# Calculated band gaps for crystals that contain niobium

Table lists 15 crystals that contain niobium with band gaps, calculated with HSEsol in VASP. Crystal structures were relaxed with PBE before these calculations. Mean atomic mass is not a calculated result. It follows from the formula.

```
crystal,structure,band gap (eV),mean atomic mass (u)
TaNbTl6Se8,P-43m,2.832,133.24
TaNbTe8,P422,0.000,129.47
NbTl3Se4,I-43m,2.828,127.74
NbAs,NiAs type,0.000,83.91
ScNbPb2O6,Pmm2,3.398,64.83
Na4NbSbAs4,I222,1.692,60.63
NbN,I4_1md,0.855,53.46
TaNbO5,Imma,3.072,50.55
Na2TaNbO6,C2,5.364,41.58
TaNb2VO10,P1,2.939,41.26
TaNb2VO10,Pm,2.712,41.26
YNbO4,P-4m2,3.006,40.97
NaLiTaNbO6,C2,5.354,39.98
NaNbO3,R-3,5.577,32.78
NbAlO4,P-4m2,3.433,30.65
```

The 9 crystals that contain oxygen average 3.873 eV in band gap. The others average 1.368 eV. Crystals with a larger band gap mostly have a lower mean atomic mass. Counterexample: band gap of ScNbPb2O6 is larger than that of TaNb2VO10 (Pm) (3.398 eV, 2.712 eV), yet the mean atomic mass of ScNbPb2O6 is higher (64.83 u, 41.26 u).